Using the unnamed code and PBEsol, we determined the change in volume per atom, substitution energy and maximum atomic spin moment of 15 point defects in crystals that contain oxygen. The table summarizes these results.

```
crystal	crystal structure	defect	change in volume (%)	substitution energy (eV)	max. spin moment of an atom (μB)
MnSnO3	R3c	Ge-doped, cell of 40 atoms	-1.8	0.3	3.915
CaV2O5	Pmmn	Cr-doped, cell of 32 atoms	-0.4	1.8	1.905
Ni2SiO4	spinel	Pt-doped, cell of 28 atoms	3.6	3.2	1.581
GeNi2O4	spinel	Li-doped, cell of 28 atoms	-1.5	-2.7	1.522
TaInO4	P2/c	Re-doped, cell of 24 atoms	-0.1	5.7	0.927
CaO	rock salt	Si-doped, cell of 32 atoms	5.9	10.6	0.841
TiV3O8	C2/m	Bi-doped, cell of 36 atoms	5.4	4.7	0.796
MgMoO4	C2/m	Cu-doped, cell of 24 atoms	-1.1	5.4	0.626
MgO	rock salt	Re-doped, cell of 54 atoms	0.5	7.7	0.585
Ca2PtO4	Pbam	N-doped, cell of 28 atoms	0.1	3.2	0.422
Sc2O3	C2/m	P-doped, cell of 45 atoms	2.8	7.8	0.369
MgWO4	P2/c	P-doped, cell of 24 atoms	11.0	6.9	0.310
YPO4	I4_1/amd	F-doped, cell of 36 atoms	1.8	2.2	0.122
SrO2	Cmcm	Na-doped, cell of 48 atoms	-0.4	3.9	0.098
PbO2	Pa-3	In-doped, cell of 24 atoms	-0.6	-0.2	0.097
```

The values gave no indication of a clear link between the change in volume per atom and the maximum atomic spin moment.

The defects considered carried no charge, and their energies were given relative to the pure elements with which atoms were exchanged.